# Density and volume per atom for a set of crystals of space group R-3m

The 11 crystals of space group R-3m in the table are listed with their density and volume per atom. These were obtained from calculations with PBEsol in VASP. Mean atomic masses are obtained from the formulas, independently of any calculation.

| crystal | mean atomic mass (u) | density (g/cm³) | volume per atom (Å³) |
|---|---|---|---|
| AlInO2 | 43 | 6.235 | 11.571 |
| Y4AlN5 | 45 | 5.736 | 13.104 |
| VSnN2 | 49 | 6.971 | 11.771 |
| CaSnS2 | 56 | 3.937 | 23.504 |
| LiScTe2 | 77 | 5.103 | 24.983 |
| InCo3BiS2 | 81 | 8.585 | 15.604 |
| Ga2SbBr | 85 | 5.661 | 25.016 |
| Cu5Pt | 85 | 9.744 | 14.565 |
| ZrHf4C5 | 87 | 11.667 | 12.315 |
| MgPb | 116 | 7.497 | 25.638 |
| BaPb3Se2S2 | 123 | 7.099 | 28.683 |

The volume per atom ranges from 11.571 Å³ for AlInO2 to 28.683 Å³ for BaPb3Se2S2. Crystals with a higher mean atomic mass mostly have a larger volume per atom as well.

Compare ZrHf4C5 with CaSnS2: the mean atomic mass is 87 u and 56 u, so ZrHf4C5 has the higher mean atomic mass. The volume per atom of ZrHf4C5 (12.315 Å³) is nevertheless smaller than that of CaSnS2 (23.504 Å³). The same deviation also occurs for Cu5Pt and LiScTe2. With 85 u, Cu5Pt has the higher mean atomic mass of the two (LiScTe2: 77 u), yet its volume per atom of 14.565 Å³ is smaller than the 24.983 Å³ of LiScTe2.